### Crystals that contain germanium, volume per atom, formation energy and density from calculation

The table lists the volume per atom, formation energy and density of 16 crystals that contain germanium, calculated with PET-OMat-S in UPET.

| crystal | volume per atom (Å³) | formation energy (eV/atom) | density (g/cm³) |
|---|---|---|---|
| Si4Ge3Sn (Fmm2) | 23.248 | 0.0629 | 4.01 |
| Si3Ge6C (Cm) | 20.012 | 0.2077 | 4.41 |
| Ti4Si3Ge (Pmmm) | 15.040 | -0.5119 | 4.81 |
| SiGe11 (Cm) | 23.603 | 0.0063 | 4.85 |
| Ge15Sn (P3m1) | 24.745 | 0.0206 | 5.07 |
| Ge3Sn4C (Amm2) | 26.308 | 0.3626 | 5.56 |
| Ge3Sn2Se5 (C2/m) | 24.831 | -0.2893 | 5.69 |
| InGeSbTe4 (I-4m2) | 32.227 | -0.0687 | 6.03 |
| Ge2Pb (P-6m2) | 30.173 | 0.2155 | 6.47 |
| CoPdSi2Ge2 (R-3m) | 15.609 | -0.2514 | 6.50 |
| Ti4Ni4Si2GeSn (Pm) | 14.289 | -0.6386 | 6.52 |
| Au2Ge2Se5 (P-3m1) | 21.560 | -0.0538 | 7.99 |
| Pd4SiGe3 (P2_1/m) | 16.236 | -0.4638 | 8.59 |
| Rh2SiGe (Pmn2_1) | 14.761 | -0.6585 | 8.62 |
| Ni3PtSi2Ge2 (Pm) | 13.746 | -0.4224 | 8.65 |
| Ta2Si3Ge (Amm2) | 15.179 | -0.3180 | 9.46 |

Crystals with a larger volume per atom tend to have a higher formation energy. Ge3Sn2Se5 deviates from this trend: its volume per atom (24.831 Å³) exceeds that of Si3Ge6C (20.012 Å³), yet its formation energy (-0.2893 eV/atom) is lower than that of Si3Ge6C (0.2077 eV/atom). The largest volume per atom is found for InGeSbTe4, the smallest volume per atom for Ni3PtSi2Ge2.